### Computed volume per atom and density across crystals that contain boron

This table holds calculated volume per atom and density for 9 crystals that contain boron. The method was OFR2, and the program was VASP. Mean atomic mass is a property of the formula, not an output of the calculations.

```
crystal	structure	mean atomic mass (u)	volume per atom (Å³)	density (g/cm³)
AlB2N3	P-4m2	15	7.3	3.41
ScB3N4	Amm2	17	8.1	3.40
ScB3N4	P-43m	17	7.9	3.51
Mg3BN3	P4/mmm	18	10.6	2.82
BP	R-3m	21	11.8	2.95
Zn3BN3	P4/mmm	36	10.4	5.70
Ga3BP2N2	P-4m2	39	13.4	4.80
MoB	Cmcm	53	10.3	8.64
BSb	R-3m	66	18.4	5.97
```

The volume per atom spans from 7.3 Å³ for AlB2N3 to 18.4 Å³ for BSb. A higher mean atomic mass usually goes with a larger volume per atom in this table. Compare MoB and BP. MoB has the higher mean atomic mass, 53 u against 21 u. Its volume per atom, 10.3 Å³, is still smaller than the 11.8 Å³ of BP.